Silicon-doped crystals that contain arsenic: substitution energy and distance to the site's neighbours

Using GPAW 26.7.0 with PBEsol, the substitution energy and distance to the site's neighbours were calculated for 17 silicon-doped crystals that contain arsenic. The table below shows what came out.

| crystal | crystal structure | defect | substitution energy (eV) | mean distance to neighbours (Å) |
|---|---|---|---|---|
| CuAsS | Pnma | Si-doped, cell of 24 atoms | −0.30 | 2.34 |
| AlGaIn2As4 | R3m | Si-doped, cell of 32 atoms | 1.14 | 2.45 |
| GaInAs2 | P3m1 | Si-doped, cell of 36 atoms | 1.38 | 2.51 |
| GaAlAs2 | R3m | Si-doped, cell of 28 atoms | 1.36 | 2.40 |
| Al2BAs3 | P3m1 | Si-doped, cell of 36 atoms | −0.96 | 2.53 |
| VZn2BAs4 | I-4 | Si-doped, cell of 32 atoms | −0.91 | 2.35 |
| Ga2InAs3 | Imm2 | Si-doped, cell of 30 atoms | 1.32 | 2.44 |
| Ga3AlAs4 | P-4m2 | Si-doped, +1% biaxial strain in the (001) plane, cell of 32 atoms | 1.25 | 2.41 |
| B6As | R-3m | Si-doped, cell of 28 atoms | 1.61 | 1.99 |
| AlGaSbAs | R3m | Si-doped, cell of 28 atoms | 1.31 | 2.44 |
| Ga5BAs6 | Pmm2 | Si-doped, cell of 24 atoms | 1.28 | 2.39 |
| Al4GaSb2As3 | Imm2 | Si-doped, cell of 30 atoms | 1.55 | 2.48 |
| Al4GaAs5 | Imm2 | Si-doped, cell of 30 atoms | 1.86 | 2.42 |
| In3AsP2 | P-3m1 | Si-doped, cell of 24 atoms | 0.99 | 2.77 |
| AlGa2Sb2As | Imm2 | Si-doped, cell of 30 atoms | 1.47 | 2.54 |
| Ga2SbAs | P3m1 | Si-doped, cell of 36 atoms | 0.59 | 2.41 |
| In3As2P | P3m1 | Si-doped, cell of 24 atoms | 1.48 | 2.56 |

Sorting the crystals by distance to the site's neighbours does not bring any order into the substitution energy. In this table, the two properties are not clearly related. It is instructive to compare Si-doped Al2BAs3 with Si-doped AlGa2Sb2As. Their distance to the site's neighbours is almost the same (2.53 Å and 2.54 Å), yet the substitution energy is −0.96 eV for Si-doped Al2BAs3 and 1.47 eV for Si-doped AlGa2Sb2As. It helps to compare groups. Among the 4 crystals that contain boron, the distance to the site's neighbours averages 2.31 Å, whereas the remaining crystals average 2.47 Å. We treat the defects as neutral, and we give their energies for an exchange of atoms with the pure elements.